rev-vdW-DF2 calculations in Quantum ESPRESSO 7.5 gave the change in volume per atom, distance to the site's neighbours and maximum gap near the Fermi level listed here for 8 point defects in crystals that contain germanium.

| crystal | crystal structure | defect | change in volume (%) | mean distance to neighbours (Å) | max. gap near the Fermi level (eV) |
|---|---|---|---|---|---|
| Ge8Se7S | Pm | 14.3% Br | −1.41 | 2.94 | 0.36 |
| YGe2SbTe5 | P3m1 | 5% As | −0.98 | 2.77 | 0.48 |
| GeSiC2 | Amm2 | Bi-doped, cell of 32 atoms | −0.92 | 2.06 | 0.74 |
| Sc2Ge2Te5 | P-3m1 | 5% Sb | −0.61 | 2.94 | 0.54 |
| Ge2As2Te5 | P-3m1 | Br-doped, cell of 36 atoms | −0.28 | 3.06 | 0.27 |
| Ge2SeS | Pmn2_1 | 25% As | −0.20 | 2.57 | 0.72 |
| GeS | Pnma | 6.25% In | 0.54 | 2.66 | 0.72 |
| GeSb2Te2Se2 | R3m | Cl-doped, cell of 28 atoms | 0.56 | 3.09 | 0.31 |

The largest maximum gap near the Fermi level belongs to Bi-doped GeSiC2 at 0.74 eV, the smallest maximum gap near the Fermi level to Br-doped Ge2As2Te5 at 0.27 eV. Distance to the site's neighbours and maximum gap near the Fermi level mostly run opposite: a larger distance to the site's neighbours usually comes with a smaller maximum gap near the Fermi level. One exception is Sc2Ge2Te5 with 5% Sb compared with YGe2SbTe5 with 5% As: a larger distance to the site's neighbours (2.94 Å against 2.77 Å), but a larger maximum gap near the Fermi level (0.54 eV against 0.48 eV). Crystals that contain tellurium (4 in the table) average 0.40 eV in maximum gap near the Fermi level, the rest 0.64 eV.